This table gathers 9 elemental crystals and gives the transverse speed of sound, density and mean nearest-neighbour distance of each, as vdW-DF-C09 predicts them in SIESTA 5.4.2.

```
crystal  structure  transverse speed of sound (km/s)  density (g/cm³)  mean nearest-neighbour distance (Å)
Pd             fcc                              2.09           12.167                                2.739
Ir             fcc                              3.18           22.503                                2.717
Fe             bcc                              3.35            8.483                                2.422
Co             fcc                              3.53            9.372                                2.453
Mo             bcc                              3.56           10.305                                2.718
Rh             fcc                              3.68           12.563                                2.679
Si            Cmcm                              4.56            2.107                                2.360
Si            Ia-3                              4.86            2.513                                2.359
Si             R-3                              4.98            2.550                                2.381
```

The table shows an opposing tendency: a larger mean nearest-neighbour distance usually goes with a lower transverse speed of sound. With a mean nearest-neighbour distance of 2.718 Å, Mo outranks Fe at 2.422 Å. Its transverse speed of sound, however, comes out higher: 3.56 km/s for Mo against 3.35 km/s for Fe.